For 10 crystals that contain germanium we calculated the density, volume per atom and formation energy with PBE, using VASP 6.6.1. The results are collected in the table below. Unlike the other columns, the mean atomic mass needs no calculation, since the formula alone determines it.

<table>
<tr><th>crystal</th><th>structure</th><th>mean atomic mass (u)</th><th>density (g/cm³)</th><th>volume per atom (Å³)</th><th>formation energy (eV/atom)</th></tr>
<tr><td>Ge9Sn</td><td>R3m</td><td>77</td><td>5.054</td><td>25.38</td><td>0.02</td></tr>
<tr><td>InGeBiTe4</td><td>I-4m2</td><td>130</td><td>6.494</td><td>33.13</td><td>-0.08</td></tr>
<tr><td>W2MoSi4Ge2</td><td>Cm</td><td>80</td><td>9.346</td><td>14.24</td><td>-0.24</td></tr>
<tr><td>ZnGeTe2</td><td>P4/mmm</td><td>98</td><td>6.401</td><td>25.50</td><td>-0.13</td></tr>
<tr><td>HgGeBiSb</td><td>R3m</td><td>151</td><td>7.103</td><td>35.30</td><td>0.21</td></tr>
<tr><td>Ge3PbTe4</td><td>Cmmm</td><td>117</td><td>6.645</td><td>29.22</td><td>-0.13</td></tr>
<tr><td>Ge13Pb3</td><td>P3m1</td><td>98</td><td>5.970</td><td>27.22</td><td>0.16</td></tr>
<tr><td>Hf2SiGe3N8</td><td>Pm</td><td>51</td><td>6.161</td><td>13.77</td><td>-0.61</td></tr>
<tr><td>CoNi6IrSi4Ge4</td><td>Pm</td><td>63</td><td>7.893</td><td>13.23</td><td>-0.41</td></tr>
<tr><td>Zr2SiGeO8</td><td>Pm</td><td>34</td><td>5.185</td><td>10.97</td><td>-2.65</td></tr>
</table>

The table shows a positive tendency between mean atomic mass and volume per atom. A higher mean atomic mass mostly comes with a larger volume per atom. A counterexample: W2MoSi4Ge2 (mean atomic mass 80 u, volume per atom 14.24 Å³) and Ge9Sn (mean atomic mass 77 u, volume per atom 25.38 Å³). The mean atomic mass of W2MoSi4Ge2 is higher, yet its volume per atom is smaller. Splitting the table by whether the crystals contain silicon gives a mean volume per atom of 13.05 Å³ for those 4 crystals and 29.29 Å³ for the rest. Of the crystals listed, HgGeBiSb has the largest volume per atom (35.30 Å³) and Zr2SiGeO8 has the smallest volume per atom (10.97 Å³).

As a rule, PBE yields slightly larger volumes than measurement, and therefore slightly lower densities.